# Minimum direct gaps of crystals of two elements

For 15 crystals of two elements we calculated the minimum direct gaps with PBE0@PBE, using GPAW 26.7.0. The results are collected in the table below. Keep in mind that the geometries come from an earlier relaxation with LDA. The mean atomic mass follows from the formula, so it does not depend on the method used.

| crystal | structure | minimum direct gap (eV) | mean atomic mass (u) |
|---|---|---|---|
| Si3Ge | P3m1 | 1.996 | 39.22 |
| GeSe2 | Fdd2 | 3.034 | 76.86 |
| AlSb | zinc blende | 3.073 | 74.37 |
| ZnO | zinc blende | 3.213 | 40.69 |
| SnS2 | I-42d | 3.261 | 60.94 |
| SnO2 | rutile | 3.692 | 50.24 |
| Na2Te | antifluorite | 3.698 | 57.86 |
| BaS | rock salt | 3.840 | 84.70 |
| Ta2O5 | I4/mmm | 4.128 | 63.13 |
| ZnS | zinc blende | 4.286 | 48.72 |
| SnO2 | I4_1/amd | 4.704 | 50.24 |
| Ta2O5 | Pmmn | 5.204 | 63.13 |
| HfO2 | fluorite | 6.414 | 70.16 |
| Lu2O3 | P-3m1 | 7.060 | 79.59 |
| CaF2 | fluorite | 10.960 | 26.02 |

The mean atomic mass and the minimum direct gap of these crystals do not follow each other in any clear way. The minimum direct gap spans a range from 1.996 eV for Si3Ge up to 10.960 eV for CaF2.